### Computed bulk modulus, Debye temperature and Young's modulus of crystals that contain cadmium

The following data cover 10 crystals that contain cadmium. For each, the table gives the bulk modulus, Debye temperature and Young's modulus, calculated with PBE in CP2K.

| crystal | structure | bulk modulus (GPa) | elastic Debye temperature (K) | Young's modulus (GPa) |
|---|---|---|---|---|
| Cd2TeSe | P-4m2 | 39.9 | 165.11 | 37 |
| Cd3Se2S | I-4m2 | 47.9 | 192.32 | 42 |
| MnCdS2 | P-3m1 | 76.2 | 258.33 | 58 |
| CdSnSeS | P4/mmm | 56.1 | 250.04 | 71 |
| Cd4Te3S | P-43m | 40.1 | 170.27 | 39 |
| CdHg2Se3 | P3m1 | 43.4 | 152.95 | 37 |
| Cd2SiGeAs4 | I-4 | 55.2 | 267.00 | 73 |
| Cd2SnF6 | Cmmm | 84.3 | 257.47 | 56 |
| GaCd2CuS4 | I-42m | 60.6 | 270.84 | 62 |
| In2CdO4 | spinel | 123.5 | 350.70 | 116 |

Among these crystals the bulk modulus is highest for In2CdO4 and lowest for Cd2TeSe, with values of 123.5 GPa and 39.9 GPa. Broadly, the bulk modulus follows the Debye temperature: a higher Debye temperature mostly goes with a higher bulk modulus. Compare Cd2SiGeAs4 with Cd2SnF6: the Debye temperature of Cd2SiGeAs4 is higher (267.00 K against 257.47 K), while its bulk modulus is lower (55.2 GPa against 84.3 GPa). This runs against the tendency. For the 4 crystals that contain selenium, the mean bulk modulus comes to 46.8 GPa. The remaining crystals give a mean of 73.3 GPa.